## Films with (11-20) faces: band gap and surface energy

Calculations with PBEsol in GPAW were performed for 12 films with (11-20) faces, and the resulting band gap and surface energy are collected in the table below.

| crystal | crystal structure | film | band gap (eV) | surface energy (J/m²) |
|---|---|---|---|---|
| Mg2BrCl3(11-20) | P-6m2 | 10.8 Å | 2.989 | 0.1 |
| AlP(11-20) | wurtzite | 11.6 Å | 1.726 | 0.9 |
| CuCl(11-20) | wurtzite | 7.5 Å | 1.354 | 0.1 |
| GaInBi2(11-20) | P3m1 | 4.6 Å | 1.086 | 0.3 |
| B2CS(11-20) | R3m | 5.8 Å | 0.494 | 1.3 |
| HfWN2(11-20) | P-6m2 | 8.8 Å | 0.000 | 2.7 |
| Nb2Al(11-20) | P6_3/mmc | 9.3 Å | 0.000 | 2.2 |
| InCuAg2(11-20) | P3m1 | 6.0 Å | 0.000 | 0.8 |
| CoRh(11-20) | WC type | 3.9 Å | 0.000 | 2.7 |
| LuYPCl(11-20) | R3m | 5.9 Å | 0.000 | 1.1 |
| ZrMoP2(11-20) | P-6m2 | 9.9 Å | 0.000 | 2.3 |
| CoNiSbAs(11-20) | P3m1 | 5.6 Å | 0.000 | 1.3 |

The 3 crystals that contain chlorine have a mean surface energy of 0.4 J/m², the others one of 1.6 J/m². As a rule, the crystals with the larger band gap are those with the lower surface energy. B2CS(11-20) and InCuAg2(11-20) run against this tendency. Although B2CS(11-20) has the larger band gap (0.494 eV, compared with 0.000 eV for InCuAg2(11-20)), its surface energy of 1.3 J/m² is higher than the 0.8 J/m² of InCuAg2(11-20).